The table below lists the mean nearest-neighbour distance and surface energy of 13 films with (110) faces, as calculated with PET-OMat-S in UPET.

```
crystal          crystal structure    film  mean nearest-neighbour distance (Å)  surface energy (J/m²)
Pb3TeSe2(110)               I4/mmm   9.3 Å                                3.056                  0.182
Zn2AuPd(110)               Heusler   8.8 Å                                2.650                  0.837
TiTaRu2(110)                P4/mmm   8.7 Å                                2.636                  2.229
ScTaGa2As2(110)               F222   6.6 Å                                2.608                  0.923
TiW4(110)                     C2/m   8.4 Å                                2.601                  3.351
Al2RhOs(110)               Heusler   4.2 Å                                2.563                  2.241
PtSnSe4(110)                  Imma   8.2 Å                                2.518                  0.404
FeNi(110)                   P4/mmm  14.0 Å                                2.488                  2.485
Fe3Ni2(110)                 I4/mmm   3.5 Å                                2.451                  2.451
FeCo2Ge(110)               Heusler   8.1 Å                                2.428                  1.569
CoSi(110)                CsCl type   9.8 Å                                2.350                  0.815
BeAlB(110)            half-Heusler   5.2 Å                                2.097                  1.928
TiCrN2(110)                 P4/mmm   4.2 Å                                2.020                  0.937
```

No clear tendency links the surface energy with the mean nearest-neighbour distance in this set of crystals. Of the crystals in the table, Pb3TeSe2(110) has the largest mean nearest-neighbour distance, at 3.056 Å, and TiCrN2(110) the smallest, at 2.020 Å.